**The maximum shift of a host atom, outward shift of the neighbours and defect formation energy of lead vacancies from calculation**

Gathered in the table are 13 lead vacancies, together with their maximum shift of a host atom, outward shift of the neighbours and defect formation energy as calculated with MACE using MACE-MPA-0.

```
crystal     crystal structure                                                 defect  max. shift of a host atom (Å)  mean outward shift of neighbours (Å)  defect formation energy (eV)
BaPbO3                   Imma                           Pb vacancy, cell of 29 atoms                            0.4                                  0.18                           7.0
TiSnPb2O6                I4mm                           Pb vacancy, cell of 29 atoms                            0.1                                  0.07                           3.8
Sr3PbO                  Pm-3m                           Pb vacancy, cell of 39 atoms                            0.1                                  0.09                           3.2
CaRuPb2O6                 R-3                           Pb vacancy, cell of 29 atoms                            0.2                                  0.18                           2.9
GePbC2                   P3m1             Pb vacancy (site 1 of 2), cell of 31 atoms                            0.2                                  0.11                           2.9
MgPb3S4                  R-3m             Pb vacancy (site 1 of 2), cell of 31 atoms                            0.1                                  0.08                           1.5
Pb7TeSeS5                 R3m             Pb vacancy (site 4 of 7), cell of 41 atoms                            0.2                                  0.11                           1.3
Ge3SnPb2                I-4m2                           Pb vacancy, cell of 29 atoms                            0.7                                 -0.64                           1.0
Sr2GaIn2Pb               P3m1                           Pb vacancy, cell of 23 atoms                            0.4                                 -0.45                           0.9
PbTe                rock salt                           Pb vacancy, cell of 31 atoms                            0.0                                  0.02                           0.8
PbS                 rock salt                           Pb vacancy, cell of 31 atoms                            0.1                                  0.07                           0.8
Pb5Sb                     R32  Pb vacancy (next to 10 Pb and 2 Sb), cell of 23 atoms                            0.4                                 -0.05                           0.3
SiPbC2                   P3m1             Pb vacancy (site 1 of 2), cell of 31 atoms                            2.9                                 -1.50                          -5.5
```

In most of these crystals a larger outward shift of the neighbours is matched by a higher defect formation energy, although this holds as a tendency rather than a rule. One departure from the trend concerns the Pb vacancy in Pb7TeSeS5 and the Pb vacancy in TiSnPb2O6. Although the outward shift of the neighbours of the Pb vacancy in Pb7TeSeS5 is larger, at 0.11 Å compared with 0.07 Å, its defect formation energy is lower, 1.3 eV against 3.8 eV. The defect energies are for neutral defects, with atoms exchanged with the pure elements.